Bulk modulus and Young's modulus of crystals of three elements

Below are 10 crystals of three elements. The bulk modulus and Young's modulus shown for them are HSE06 results from the unnamed code. The mean atomic mass is not a calculated result. It follows directly from the formula.

| crystal | mean atomic mass (u) | bulk modulus (GPa) | Young's modulus (GPa) |
|---|---|---|---|
| MgCdTe2 (P-4m2) | 98.0 | 38 | 37.55 |
| CoIr2Sn3 (Cmmm) | 133.3 | 167 | 221.51 |
| Ta3MoC4 (Pmmm) | 85.9 | 354 | 583.49 |
| CaAl2Te4 (P-42m) | 86.3 | 28 | 16.67 |
| LiCo2Si (Heusler) | 38.2 | 197 | 350.83 |
| IrRuO4 (I4_1md) | 59.5 | 311 | 315.43 |
| Ta6As5P (P-62m) | 124.3 | 196 | 305.41 |
| Al10WMo (P321) | 45.8 | 134 | 258.67 |
| Mo3As2P (P-62c) | 78.1 | 224 | 339.57 |
| Zn3GaN4 (P-43m) | 40.2 | 147 | 99.82 |

In the table, Ta3MoC4 has the highest Young's modulus. That value is 583.49 GPa. At the other end sits CaAl2Te4, with 16.67 GPa. Now compare the bulk modulus with the Young's modulus. Crystals whose bulk modulus is higher mostly have a higher Young's modulus too. This is a tendency, not a strict rule. IrRuO4 and LiCo2Si break the pattern. The bulk modulus of IrRuO4 is higher: 311 GPa against 197 GPa. But its Young's modulus is lower: 315.43 GPa against 350.83 GPa. Look at the 3 crystals that contain molybdenum. On average their Young's modulus is 393.91 GPa. For the rest it is 192.46 GPa.